Crystals of space group P-3m1, with calculated volume per atom and density

This table gives the volume per atom and density of 20 crystals of space group P-3m1. The values come from PET-OMat-S+D3(BJ) calculations run in UPET. Unlike the other columns, the mean atomic mass is fixed by the formula.

```json
[
  {"crystal": "Bi2SeS2", "mean atomic mass (u)": 112, "volume per atom (Å³)": 32.867, "density (g/cm³)": 5.669},
  {"crystal": "BaSrCd4As4", "mean atomic mass (u)": 97, "volume per atom (Å³)": 26.176, "density (g/cm³)": 6.181},
  {"crystal": "BaMg2Sb2", "mean atomic mass (u)": 86, "volume per atom (Å³)": 31.693, "density (g/cm³)": 4.500},
  {"crystal": "Nd2SeO2", "mean atomic mass (u)": 80, "volume per atom (Å³)": 19.273, "density (g/cm³)": 6.883},
  {"crystal": "Sn2SeS3", "mean atomic mass (u)": 69, "volume per atom (Å³)": 23.576, "density (g/cm³)": 4.843},
  {"crystal": "La2SO2", "mean atomic mass (u)": 68, "volume per atom (Å³)": 19.407, "density (g/cm³)": 5.850},
  {"crystal": "Sr3P2", "mean atomic mass (u)": 65, "volume per atom (Å³)": 29.737, "density (g/cm³)": 3.627},
  {"crystal": "Zr3HfS8", "mean atomic mass (u)": 59, "volume per atom (Å³)": 21.742, "density (g/cm³)": 4.510},
  {"crystal": "Zn2In2S5", "mean atomic mass (u)": 58, "volume per atom (Å³)": 19.424, "density (g/cm³)": 4.946},
  {"crystal": "Ga2InN3", "mean atomic mass (u)": 49, "volume per atom (Å³)": 10.597, "density (g/cm³)": 7.738},
  {"crystal": "GaInCu2O4", "mean atomic mass (u)": 47, "volume per atom (Å³)": 12.500, "density (g/cm³)": 6.237},
  {"crystal": "Rb2Al2Sb2O7", "mean atomic mass (u)": 45, "volume per atom (Å³)": 18.261, "density (g/cm³)": 4.060},
  {"crystal": "YGa5N6", "mean atomic mass (u)": 43, "volume per atom (Å³)": 10.330, "density (g/cm³)": 6.987},
  {"crystal": "SrMg2P2", "mean atomic mass (u)": 40, "volume per atom (Å³)": 22.481, "density (g/cm³)": 2.928},
  {"crystal": "MgBe2As2", "mean atomic mass (u)": 38, "volume per atom (Å³)": 15.398, "density (g/cm³)": 4.145},
  {"crystal": "LuScAl2O6", "mean atomic mass (u)": 37, "volume per atom (Å³)": 10.817, "density (g/cm³)": 5.678},
  {"crystal": "YF3", "mean atomic mass (u)": 36, "volume per atom (Å³)": 14.723, "density (g/cm³)": 4.114},
  {"crystal": "Al4SeS3", "mean atomic mass (u)": 35, "volume per atom (Å³)": 22.177, "density (g/cm³)": 2.650},
  {"crystal": "Mg2ZnO3", "mean atomic mass (u)": 27, "volume per atom (Å³)": 9.546, "density (g/cm³)": 4.696},
  {"crystal": "Ca2HN", "mean atomic mass (u)": 24, "volume per atom (Å³)": 15.711, "density (g/cm³)": 2.515}
]
```

In most cases, the crystal with the larger volume per atom also has the higher mean atomic mass. Some pairs break this pattern. Al4SeS3 and Ga2InN3 go against this tendency. Al4SeS3 has the larger volume per atom of the two (22.177 Å³ against 10.597 Å³). Yet its mean atomic mass is lower (35 u against 49 u).

The largest volume per atom in the table belongs to Bi2SeS2, at 32.867 Å³. The smallest belongs to Mg2ZnO3, at 9.546 Å³. The mean volume per atom is 11.142 Å³ for the 3 crystals that contain gallium. It is 20.765 Å³ for the remaining crystals.